The following table collects calculated density of states near the Fermi level and volume per atom for 19 crystals of space group R3m. We obtain them with PBEsol in VASP.

```
crystal      DOS within 0.2 eV of the Fermi level (states/eV per atom)  volume per atom (Å³)
Hf3TiC3N                                                         0.194                11.492
TiNbAlC                                                          0.299                14.039
Si3GeSn2C4                                                       0.112                14.389
NiSe                                                             0.522                15.322
ScGa3B3                                                          0.356                16.363
AgPdPt4Sn2                                                       0.404                16.413
Si3Ge5C2                                                         0.139                17.270
Zn2AuPdGe2                                                       0.337                17.793
AgAu2Sn                                                          0.238                18.604
Si6SnC                                                           0.112                18.623
Si3Ge3Sn2C2                                                      0.177                19.014
SrAg3AuSb2                                                       0.177                22.423
InAuP2                                                           0.541                22.924
Ge7Sn                                                            0.054                24.256
Al2Ga3Bi2P3                                                      0.139                24.464
Si2GeSn2                                                         0.041                26.109
CoSnSb2                                                          0.846                27.227
SiGeSn2                                                          0.199                27.958
SiGePb2                                                          0.130                30.586
```

Knowing the volume per atom of a crystal in this table tells us little about its density of states near the Fermi level. The 7 crystals that contain silicon have a mean density of states near the Fermi level of 0.130 states/eV per atom, the others a mean of 0.342 states/eV per atom. The density of states near the Fermi level ranges from 0.041 states/eV per atom for Si2GeSn2 to 0.846 states/eV per atom for CoSnSb2.